The table below lists the formation energy and band gap of 9 crystals that contain tin, which we calculate with r2SCAN+D3(BJ) in VASP. The mean atomic mass in the table is not a result of the calculations but follows from the formula.

```
crystal       structure  formation energy (eV/atom)  band gap (eV)  mean atomic mass (u)
SnTe2         CdI2 type                      -0.138           0.00                   125
W2Sn2Te3S5         P3m1                      -0.306           0.00                    96
ZrSnSe4            C2/m                      -0.946           0.00                    88
HfSnSeS3           P3m1                      -1.190           1.05                    79
ZrHfSn4Se4S8         Cm                      -0.932           0.92                    73
HfSnS4             P3m1                      -1.236           1.51                    71
Ti2Sn2Se3S5          Pm                      -0.928           0.00                    61
ZnCdSn2O4          P4mm                      -1.276           1.14                    60
TiSn3SeS7            Cm                      -0.751           0.69                    59
```

The table shows a general tendency for the formation energy to decrease as the band gap increases, although not in every case. An exception is TiSn3SeS7: its band gap of 0.69 eV is larger than that of ZrSnSe4 (0.00 eV), while its formation energy of -0.751 eV/atom is higher than that of ZrSnSe4 (-0.946 eV/atom). Of the crystals in the table, 3 contain hafnium. Their mean band gap is 1.16 eV, that of the others 0.30 eV.